# Computed change in volume per atom, distance to the site's neighbours and substitution energy for point defects in crystals that contain magnesium

For 9 point defects in crystals that contain magnesium, the change in volume per atom, distance to the site's neighbours and substitution energy given below were calculated at the PBEsol level using VASP 6.6.1.

| crystal | crystal structure | defect | change in volume (%) | mean distance to neighbours (Å) | substitution energy (eV) |
|---|---|---|---|---|---|
| Mg3CdO4 | P-4m2 | Al-doped, cell of 32 atoms | -0.46 | 1.807 | -0.8 |
| MgZnO2 | Cm | Cu-doped, −1.5% biaxial strain in the (10-10) plane, cell of 36 atoms | -0.03 | 1.978 | 2.6 |
| MgTa2O6 | P4_2/mnm | Hf-doped, cell of 36 atoms | 0.99 | 2.060 | 0.5 |
| KMgF3 | cubic perovskite | Ga-doped, cell of 40 atoms | 2.68 | 2.086 | 5.4 |
| Mg3ZnO4 | Pm-3m | Li-doped, cell of 64 atoms | -0.67 | 2.151 | -0.4 |
| Mg2MoN2Cl | P-6m2 | Bi-doped, cell of 24 atoms | 5.51 | 2.425 | 2.3 |
| CaMgNi4 | F-43m | Ag-doped, cell of 24 atoms | -0.32 | 2.890 | 0.7 |
| MgZnTe2 | R3m | In-doped, cell of 28 atoms | 2.72 | 2.955 | 0.9 |
| LaMg2 | cubic Laves | Cd-doped, cell of 24 atoms | -0.98 | 3.033 | -0.5 |

In terms of substitution energy, Ga-doped KMgF3 (5.4 eV) and Al-doped Mg3CdO4 (-0.8 eV) mark the two ends of the range. The table shows a tendency for substitution energy and change in volume per atom to increase together: where the substitution energy is higher, the change in volume per atom is mostly larger. The tendency does not hold for Cu-doped MgZnO2 and In-doped MgZnTe2. Although Cu-doped MgZnO2 has a higher substitution energy (2.6 eV, against 0.9 eV for In-doped MgZnTe2), its change in volume per atom of -0.03 % is smaller than the 2.72 % of In-doped MgZnTe2.

Only neutral defects are treated here, and the energies assume exchange of atoms with the pure elements.